For 8 point defects in crystals that contain indium, I calculated the distance to the site's neighbours and density of states near the Fermi level with PBEsol in VASP 6.6.1, and the results are in the table below.

| crystal | crystal structure | defect | mean distance to neighbours (Å) | DOS within 0.4 eV of the Fermi level (states/eV per atom) |
|---|---|---|---|---|
| In4Sb2AsP | Cm | 25% Si, +3% biaxial strain in the (001) plane | 2.6089 | 0.18 |
| InPd5P | P4/mmm | As-doped, cell of 28 atoms | 2.4642 | 0.21 |
| In2AsN | P-4m2 | 25% Si | 2.5506 | 0.25 |
| AlInCu | Ima2 | 12.5% Zn | 2.7790 | 0.36 |
| CaIn2 | Cmcm | 25% Pb, +1% biaxial strain in the (10-10) plane | 3.3278 | 0.41 |
| InSb | I-4m2 | 25% Sn, −0.8% biaxial strain in the (001) plane | 3.0600 | 0.41 |
| In | I4/mmm | Cd-doped, cell of 27 atoms | 3.2793 | 0.43 |
| InAs | rock salt | Pb-doped, cell of 32 atoms | 2.9295 | 0.53 |

The largest distance to the site's neighbours belongs to CaIn2 with 25% Pb (3.3278 Å), while As-doped InPd5P has the smallest (2.4642 Å). Broadly speaking, a crystal with a larger distance to the site's neighbours also has a higher density of states near the Fermi level, but the pattern is not strict.

CaIn2 with 25% Pb doesn't follow this. Its distance to the site's neighbours is larger than that of Pb-doped InAs (3.3278 Å against 2.9295 Å), yet its density of states near the Fermi level, 0.41 states/eV per atom, is lower than the 0.53 states/eV per atom of Pb-doped InAs. Averaged over the 3 crystals that contain arsenic, the distance to the site's neighbours comes to 2.6963 Å. For the rest it is 2.9821 Å.